For 13 crystals of two elements we calculated the volume per atom, elastic constant C13, elastic constant C11 and minimum optical phonon frequency with GFN1-xTB, using tblite 0.8.0, and collected the results in the table below.

| crystal | structure | volume per atom (Å³) | C13 (GPa) | C11 (GPa) | min. optical phonon at Γ (cm⁻¹) |
|---|---|---|---|---|---|
| Si3Sn13 | P3m1 | 31.777 | 47.54 | 87 | 16 |
| SiGe3 | P-4m2 | 23.718 | 54.43 | 125 | 70 |
| Si7Sn | P-4m2 | 23.043 | 62.47 | 140 | 60 |
| Si7Sn | I-42m | 22.914 | 66.13 | 126 | 84 |
| Si7Ge5 | P3m1 | 22.906 | 40.38 | 138 | 40 |
| Si9Sn | R3m | 22.815 | 44.68 | 134 | 42 |
| Ge3C | P-3m1 | 18.540 | 57.57 | 134 | 42 |
| WS2 | P6_3/mmc | 17.078 | 15.20 | 205 | 24 |
| BP | P-6m2 | 15.901 | 2.34 | 412 | -263 |
| Ge7C5 | R3 | 14.512 | 48.47 | 233 | 94 |
| BAs | wurtzite | 13.065 | 38.22 | 349 | 128 |
| Ge5C7 | P3m1 | 11.642 | 13.33 | 291 | 42 |
| SiC2 | P3m1 | 9.434 | 143.25 | 426 | 215 |

The elastic constant C11 ranges from 87 GPa for Si3Sn13 to 426 GPa for SiC2. Across the table, a higher elastic constant C11 tends to go with a smaller volume per atom. Si7Sn (P-4m2) and Si9Sn are an example where the tendency fails: the elastic constant C11 of Si7Sn (P-4m2) is higher (140 GPa against 134 GPa), and still its volume per atom, 23.043 Å³, is larger than the 22.815 Å³ found for Si9Sn. On average, the elastic constant C11 is 122 GPa for the 4 crystals that contain tin, and 257 GPa for the rest. Negative entries in the phonon frequency table are how we record imaginary frequencies. An imaginary frequency means the structure is not stable in this form.